Below are 13 crystals that contain nitrogen. The density, formation energy and volume per atom shown for them are MACE-MPA-0 results from MACE 0.3.16. The mean atomic mass is given by the composition. The calculations do not produce it.

```
crystal               density (g/cm³)  formation energy (eV/atom)  mean atomic mass (u)  volume per atom (Å³)
Cs2CdFeSi6N6 (Fm-3m)            2.420                        0.47                  42.9                29.446
NbRu2CN2 (Pm)                   8.545                        0.01                  55.8                10.852
ZnGeN2 (P2_1/c)                 5.540                       -0.19                  41.5                12.440
AlGa2N3 (C2/c)                  6.216                       -0.42                  34.7                 9.281
TaWMoN3 (P-6)                  12.890                       -0.42                  83.8                10.794
Si3Ge3N8 (Imm2)                 5.316                       -0.48                  29.6                 9.242
Hf3WMo2C3N3 (P31m)             12.100                       -0.56                  82.4                11.313
Ta3Nb3V2N8 (P3m1)              10.282                       -1.01                  64.7                10.452
Y2InN3 (P-3m1)                  6.511                       -1.06                  55.8                14.226
ZrTi2MoN4 (P4/mmm)              6.619                       -1.36                  42.4                10.629
TiAlN2 (P3m1)                   3.788                       -1.40                  25.7                11.274
HfTiNbN3 (Imm2)                 9.242                       -1.52                  60.2                10.818
LuTiN2 (P4/mmm)                 9.092                       -1.73                  62.7                11.453
```

In the table, TaWMoN3 has the highest density. That value is 12.890 g/cm³. At the other end sits Cs2CdFeSi6N6, with 2.420 g/cm³. Now compare the density with the mean atomic mass. Crystals whose density is higher mostly have a higher mean atomic mass too. This is a tendency, not a strict rule. Compare AlGa2N3 with Cs2CdFeSi6N6. The density is 6.216 g/cm³ for AlGa2N3 and 2.420 g/cm³ for Cs2CdFeSi6N6. The mean atomic mass is 34.7 u for AlGa2N3 and 42.9 u for Cs2CdFeSi6N6. So here the trend breaks, since the mean atomic mass of AlGa2N3 is lower. Here Cs2CdFeSi6N6 loses to AlGa2N3 in density. Its atoms are heavier, so that cannot be it. Its atoms take more room, at 29.446 Å³ each against 9.281 Å³. Since density is mean atomic mass over volume per atom, that settles it.